Table of change in volume per atom and density of states near the Fermi level for point defects in crystals that contain oxygen

This table holds 15 point defects in crystals that contain oxygen. Each row gives the change in volume per atom and density of states near the Fermi level, calculated with PBE in VASP.

\begin{tabular}{lrrrr}
\hline
crystal & crystal structure & defect & change in volume (\%) & DOS within 0.4 eV of the Fermi level (states/eV per atom) \\
\hline
RuBiO3 & R3c & Mg-doped, cell of 30 atoms & -0.7 & 0.69 \\
IrRu3O8 & Cmmm & Bi-doped, cell of 24 atoms & 5.2 & 0.61 \\
CdFeO2 & R-3m & 12.5\% N & 0.0 & 0.57 \\
LiOsO3 & R-3c & Bi-doped, cell of 40 atoms & 3.1 & 0.55 \\
CuO & P4\_2/mmc & 12.5\% N & -0.8 & 0.52 \\
CoPdO2 & R-3m & 12.5\% N & -0.3 & 0.50 \\
BaReO3 & cubic perovskite & 14.3\% Bi & 4.8 & 0.48 \\
VO2 & P4\_2/mnm & W-doped, cell of 24 atoms & 3.1 & 0.47 \\
SrCu2O3 & Pmmn & 8.33\% N & 2.6 & 0.35 \\
Re2PbO6 & R-3m & In-doped, cell of 27 atoms & 1.6 & 0.34 \\
TiO & P-62m & Bi-doped, cell of 36 atoms & 4.8 & 0.25 \\
In2CO & R3m & P-doped, cell of 28 atoms & 3.0 & 0.18 \\
CdSn5O6 & Pmm2 & Sb-doped, cell of 24 atoms & -2.3 & 0.14 \\
Na5In3O4 & Pmm2 & 11.1\% Pb & 1.4 & 0.11 \\
Sr2TiNbO6 & P4/mmm & 16.7\% As & 18.1 & 0.08 \\
\hline
\end{tabular}

The density of states near the Fermi level ranges from 0.08 states/eV per atom for Sr2TiNbO6 with 16.7% As to 0.69 states/eV per atom for Mg-doped RuBiO3. We find no clear link between the change in volume per atom and the density of states near the Fermi level in these crystals.